### A comparison of electron affinity, band gap and ionisation energy for films with (11-20) faces

The 7 films with (11-20) faces in the table below are compared by their electron affinity, band gap and ionisation energy, which were computed with VASP at the optB88-vdW level. The crystal structures used here had already been relaxed with PBE before these calculations were carried out.

```
crystal	crystal structure	film	electron affinity (eV)	band gap (eV)	ionisation energy (eV)
AlInP2(11-20)	–	8 Å, P at the surface	4.210	1.539	5.75
Al2In2SbP3(11-20)	–	8 Å, Sb at the surface	3.979	1.371	5.35
SnPbSeS(11-20)	R3m	6.4 Å	4.182	0.467	4.65
BaHfBiSb(11-20)	R3m	4.4 Å	3.412	0.797	4.21
CaAl2Si2(11-20)	–	8 Å, Ca at the surface	3.699	0.450	4.15
Si5Ge(11-20)	P3m1	7.8 Å, H-capped	3.647	1.319	4.97
SrCaAl4Si4(11-20)	–	8 Å, Sr at the surface	3.343	0.360	3.70
```

- At 4.210 eV, the electron affinity of AlInP2(11-20) is the largest in the table, whereas SrCaAl4Si4(11-20) has the smallest electron affinity, with 3.343 eV.
- Crystals with a higher ionisation energy tend to have a larger electron affinity as well, although this is a general tendency and not a strict rule.
- An example that breaks the trend is Al2In2SbP3(11-20), whose ionisation energy of 5.35 eV is higher than the 4.65 eV of SnPbSeS(11-20), but whose electron affinity of 3.979 eV is smaller than the 4.182 eV of SnPbSeS(11-20).
- The 3 crystals that contain silicon have a mean electron affinity of 3.563 eV, compared with 3.946 eV for the rest.